## Values of mean nearest-neighbour distance and density for crystals of space group I4/mmm

We calculated the mean nearest-neighbour distance and density of 8 crystals of space group I4/mmm with r2SCAN, using VASP 6.6.1, and collected the results in this table. The mean atomic mass isn't a calculated result. It follows directly from the formula.

\begin{tabular}{lrrr}
\hline
crystal & mean nearest-neighbour distance (Å) & mean atomic mass (u) & density (g/cm³) \\
\hline
KLi2BN2 & 1.85 & 15.30 & 2.18 \\
Sr2TiO4 & 2.11 & 41.01 & 4.98 \\
CaFe2P2 & 2.35 & 42.74 & 4.93 \\
ScNi2Si2 & 2.39 & 43.70 & 5.28 \\
HfNb2N3 & 2.18 & 67.72 & 10.13 \\
Hf3CN2 & 2.26 & 95.92 & 13.49 \\
AgTe2Se & 2.90 & 110.51 & 7.09 \\
SrAu2Ge2 & 2.75 & 125.36 & 9.71 \\
\hline
\end{tabular}

At 2.90 Å, the mean nearest-neighbour distance of AgTe2Se is the largest mean nearest-neighbour distance here. The smallest mean nearest-neighbour distance is that of KLi2BN2, at 1.85 Å. Crystals with a higher mean atomic mass tend to have a larger mean nearest-neighbour distance as well. Not every pair fits. The mean atomic mass of HfNb2N3 is higher than that of CaFe2P2 (67.72 u against 42.74 u), and still the mean nearest-neighbour distance of HfNb2N3 is smaller (2.18 Å against 2.35 Å).